The following table gives calculated values for 17 films that contain aluminium. The work function and density of states near the Fermi level were computed with r2SCAN, and all runs were performed with GPAW 26.7.0. Structural relaxation had been carried out in advance with PBE, and the resulting geometries were used as given.

\begin{tabular}{lrrrr}
\hline
crystal & crystal structure & film & work function (eV) & DOS within 0.2 eV of the Fermi level (states/eV per atom) \\
\hline
Al3Ag(100) & – & 10 Å, Al at the surface & 4.1 & 0.335 \\
SrAlGe(11-20) & P-6m2 & 8.7 Å & 3.8 & 0.456 \\
GaAlSb2(010) & Cm & 11.2 Å & 4.4 & 0.266 \\
AlCo(110) & CsCl type & 18.1 Å & 4.9 & 0.430 \\
AlPt(001) & – & 10 Å, Al at the surface & 4.5 & 0.274 \\
Al2Cu(0001) & CdI2 type & 18.7 Å & 4.3 & 0.377 \\
Al2CuAgAu(001) & – & 9 Å, Au at the surface & 4.5 & 0.301 \\
Al3Cu2(10-11) & P-3m1 & 8.8 Å & 4.3 & 0.370 \\
Al5Co2Rh3(100) & C2/m & 18.0 Å & 4.5 & 0.371 \\
CaAl2Si2(11-20) & P-3m1 & 6.2 Å & 4.2 & 0.184 \\
Al3Cu5Bi2(110) & – & 10 Å, Bi at the surface & 3.6 & 0.416 \\
TaAl3(100) & – & 8 Å, Al at the surface & 4.4 & 0.474 \\
AlRu(110) & – & 8 Å, Al at the surface & 4.7 & 0.823 \\
Al2Si(10-10) & CdI2 type & 22.2 Å & 4.3 & 0.367 \\
LiAl3(100) & – & 10 Å, Al at the surface & 4.1 & 0.361 \\
Li5Al9Pb6(100) & – & 10 Å, Pb at the surface & 3.8 & 0.368 \\
LaAl3Cu(100) & I4mm & 8.6 Å & 4.0 & 0.558 \\
\hline
\end{tabular}

The data do not show any evident connection between the work function and the density of states near the Fermi level. The density of states near the Fermi level ranges from 0.184 states/eV per atom for CaAl2Si2(11-20) to 0.823 states/eV per atom for AlRu(110).